# Surface energy and mean nearest-neighbour distance across a set of films that contain nickel

The table lists the surface energy and mean nearest-neighbour distance of 14 films that contain nickel, all calculated with MACE-MPA-0 in MACE.

\begin{tabular}{lrrrr}
\hline
crystal & crystal structure & film & surface energy (J/m²) & mean nearest-neighbour distance (Å) \\
\hline
CaNi2As2(100) & I4/mmm & 8.2 Å & 0.9 & 2.465 \\
Sc2Ni2Sn(100) & P4/mbm & 3.6 Å & 1.3 & 2.482 \\
FeNi(11-20) & R-3m & 7.5 Å & 2.5 & 2.432 \\
In2Ni3Bi2(001) & C2/m & 10.5 Å & 0.5 & 2.597 \\
TiNiSi4(11-20) & R-3m & 5.5 Å & 1.5 & 2.330 \\
NiAsO4(100) & I4\_1md & 9.3 Å & 0.6 & 1.841 \\
ZrNi(001) & Cmcm & 6.1 Å & 1.8 & 2.596 \\
NiCu5(100) & C2/m & 15.0 Å & 1.6 & 2.510 \\
FeNiPt2(110) & Pmmm & 8.6 Å & 1.8 & 2.617 \\
Al2CoNi(100) & P2\_1 & 13.7 Å & 1.9 & 2.403 \\
Al4Ni3(001) & C2/m & 12.4 Å & 1.9 & 2.434 \\
NbAl2Ni(100) & I-4m2 & 7.5 Å & 1.7 & 2.487 \\
Co4Ni(100) & C2/m & 3.5 Å & 2.5 & 2.415 \\
MnNi(110) & CsCl type & 6.2 Å & 1.7 & 2.476 \\
\hline
\end{tabular}

The largest mean nearest-neighbour distance belongs to FeNiPt2(110), at 2.617 Å, and the smallest mean nearest-neighbour distance to NiAsO4(100), at 1.841 Å. In this table, mean nearest-neighbour distance and surface energy show no clear relation. The mean nearest-neighbour distance barely separates In2Ni3Bi2(001) (2.597 Å) from ZrNi(001) (2.596 Å). The surface energy does: 0.5 J/m² against 1.8 J/m².